**Crystals that contain fluorine: mean nearest-neighbour distance and band gap**

The table below lists the mean nearest-neighbour distance and band gap of 14 crystals that contain fluorine, calculated with LDA in SIESTA. No calculation was needed for the mean atomic mass, which is obtained from the formula.

```
crystal           structure  mean nearest-neighbour distance (Å)  band gap (eV)  mean atomic mass (u)
ZnAgF3                 Pnma                                 2.07            1.3                 46.05
BiTeF                P6_3mc                                 2.69            0.8                118.53
NaF               rock salt                                 2.26            6.4                 20.99
KMgF3      cubic perovskite                                 2.12            7.4                 24.08
MgHfF6                  R-3                                 1.95            7.5                 39.60
Ca3MgF8               Pm-3m                                 2.21            6.4                 24.71
CaF2               fluorite                                 2.31            7.4                 26.02
BaClF                P4/nmm                                 2.77            5.5                 63.93
Ba3Y2O5F2            I4/mmm                                 2.35            3.6                 58.98
AgBiF4               Pmn2_1                                 2.33            1.8                 65.47
SrCdSbF              P4/nmm                                 2.67            0.8                 85.20
ZnAgF3     cubic perovskite                                 2.12            1.5                 46.05
HgF2               fluorite                                 2.37            1.0                 79.53
RbAgF3     cubic perovskite                                 2.31            0.0                 50.07
```

Of the crystals in the table, MgHfF6 has the largest band gap (7.5 eV) and RbAgF3 the smallest band gap (0.0 eV). There is a general tendency for the mean atomic mass to fall as the band gap rises: a larger band gap mostly goes with a lower mean atomic mass.

MgHfF6 and NaF go against this tendency. The band gap is larger for MgHfF6 (7.5 eV) than for NaF (6.4 eV), whereas the mean atomic mass of MgHfF6, 39.60 u, is higher than that of NaF, 20.99 u. The 3 crystals that contain magnesium have a mean band gap of 7.1 eV, compared with 2.7 eV for the others.